# Computed values: elastic constant C33 and elastic constant C44 of crystals that contain oxygen

The table covers 13 crystals that contain oxygen. Its columns give the elastic constant C33 and elastic constant C44. Every value comes from a calculation with PET-MAD-S 1.6 in UPET 0.3.1.

```
crystal	structure	C33 (GPa)	C44 (GPa)
LiNbO3	R3c	224.29	54
MgCdGe2O6	R3	253.63	59
TiO2	P4_2/mnm	480.05	122
ZnSiO3	R-3	337.41	36
SiO2	P4_12_12	55.38	71
W4BO	I-4m2	442.41	62
ZnGeO3	R-3	282.15	32
ZrO2	P4_2/nmc	292.26	25
ZnO	P4_2/mnm	245.53	33
ZnSnO3	R-3	235.27	36
NbVCO	P3m1	507.02	50
SiO2	P4_2/mnm	723.10	256
WMoO6	P4/nmm	106.66	46
```

Here the elastic constant C33 does not follow the elastic constant C44 in any clear pattern.